Calculated longitudinal speed of sound, Debye temperature and mean nearest-neighbour distance for crystals of space group Pm

Calculations with MACE-MPA-0 in MACE 0.3.16 gave the longitudinal speed of sound, Debye temperature and mean nearest-neighbour distance of 15 crystals of space group Pm, which are collected in the table.

```
crystal        longitudinal speed of sound (km/s)  elastic Debye temperature (K)  mean nearest-neighbour distance (Å)
NbSi2GeO8                                     9.1                            817                                1.860
NaLiSc2Hf4O12                                 6.1                            512                                2.060
Zr3TaSi4                                      6.6                            500                                2.561
Ta4CoNi3Si4                                   6.0                            452                                2.397
MnCo4W3P4                                     5.6                            449                                2.262
NiPdSi2                                       5.9                            432                                2.345
Ni3IrSi2Ge2                                   5.3                            394                                2.342
Co2Pt2Si3Ge                                   5.3                            392                                2.369
Al6As4PN                                      6.1                            384                                2.278
CoNi2PdGe4                                    4.9                            347                                2.380
MgZnCu2O4                                     5.7                            343                                1.965
Mg3Cd5O8                                      4.9                            308                                2.075
Fe3Pt5                                        4.4                            287                                2.640
Mg5ZnTeSe3S2                                  4.7                            261                                2.519
AlCd2Ni                                       3.4                            219                                2.572
```

The data show that a higher longitudinal speed of sound is usually found alongside a higher Debye temperature. Against the tendency, MnCo4W3P4 shows a higher Debye temperature than Al6As4PN (449 K against 384 K) together with a lower longitudinal speed of sound (5.6 km/s against 6.1 km/s). The mean longitudinal speed of sound is 6.4 km/s among the 6 crystals that contain silicon and 5.1 km/s among the remainder.